I calculated the effective electron mass and band gap of 14 crystals that contain oxygen with PBEsol, using VASP 6.6.1, and the values are collected in the table below. I added the mean atomic mass for comparison, but it comes straight from the formula rather than from the calculations.

| crystal | structure | mean atomic mass (u) | electron mass (mₑ) | band gap (eV) |
|---|---|---|---|---|
| B2O3 | P3_121 | 13.92 | 1.62 | 6.337 |
| MgWO4 | I4_1/amd | 45.36 | 1.62 | 4.364 |
| Ta2AsPO10 | C2 | 44.84 | 0.89 | 3.642 |
| Sr2H3NO6 | P-62m | 24.02 | 2.31 | 2.732 |
| Ba2H3NO6 | P-62m | 32.31 | 3.35 | 2.558 |
| Ba3Y2O6 | I4/mmm | 62.35 | 1.29 | 2.538 |
| Si2GeSnO8 | C2/m | 31.29 | 0.30 | 2.532 |
| GeSnO4 | P6_3 | 42.56 | 0.44 | 2.453 |
| RbLaTa2O7 | P4/mmm | 63.48 | 0.50 | 2.217 |
| TaNO | P2_1/c | 70.32 | 0.79 | 1.835 |
| SiGeSn2O8 | P2/m | 38.84 | 0.23 | 1.430 |
| CrMoO6 | Amm2 | 30.49 | 0.88 | 1.389 |
| MgZn2CdO4 | Amm2 | 41.43 | 0.17 | 0.663 |
| BeSiCO | Amm2 | 16.28 | 0.29 | 0.607 |

There is a loose tendency for crystals with a larger effective electron mass to have a larger band gap too. CrMoO6 and Si2GeSnO8 don't fit the trend. Although CrMoO6 has the larger effective electron mass (0.88 mₑ versus 0.30 mₑ), its band gap is smaller: 1.389 eV against 2.532 eV.

The same happens with Ba2H3NO6 and B2O3. The effective electron mass is 3.35 mₑ for Ba2H3NO6 and 1.62 mₑ for B2O3, so the effective electron mass of Ba2H3NO6 is larger, and still the band gap of Ba2H3NO6 (2.558 eV) is smaller than that of B2O3 (6.337 eV). The band gap ranges from 0.607 eV for BeSiCO up to 6.337 eV for B2O3. Keep in mind that PBEsol usually gives band gaps smaller than the measured values. I should add that these calculations say nothing about whether every one of these crystals can be made. Some are known only on paper.